This table contains 10 crystals of space group Cmmm that contain carbon together with their lattice parameter a, lattice parameter b and density of states near the Fermi level. None of the values were taken from elsewhere, since I calculated all of them with r2SCAN+SOC in the unnamed plane-wave code.

```
crystal	a (Å)	b (Å)	DOS within 0.2 eV of the Fermi level (states/eV per atom)
V4C3	5.76	8.239	0.58
Ti4C3	6.12	8.600	0.44
Mo4C3	6.05	8.561	0.41
Ti4CN3	6.02	8.520	0.36
W4C3	6.05	8.645	0.33
Zr3VC4	6.48	9.132	0.33
Zr4CN3	6.54	9.236	0.29
Hf4CN3	6.44	9.102	0.26
Zr3NbC4	6.58	9.290	0.22
Zr3TaC4	6.57	9.277	0.19
```

At the top of the range for density of states near the Fermi level is V4C3 with 0.58 states/eV per atom, and at the bottom is Zr3TaC4 with 0.19 states/eV per atom. In general I found that a larger lattice parameter b goes together with a lower density of states near the Fermi level, but not in every case. For Ti4C3 and Ti4CN3, the relation is reversed. The lattice parameter b of Ti4C3 is larger (8.600 Å against 8.520 Å), but its density of states near the Fermi level is higher (0.44 states/eV per atom against 0.36 states/eV per atom). The 4 crystals that contain zirconium have a mean density of states near the Fermi level of 0.26 states/eV per atom, while the others have a mean of 0.40 states/eV per atom. The density of states near the Fermi level decreases steadily through the series Ti4CN3 0.36 states/eV per atom, Zr4CN3 0.29 states/eV per atom, Hf4CN3 0.26 states/eV per atom, in which one element is swapped for the next heavier one in the same group.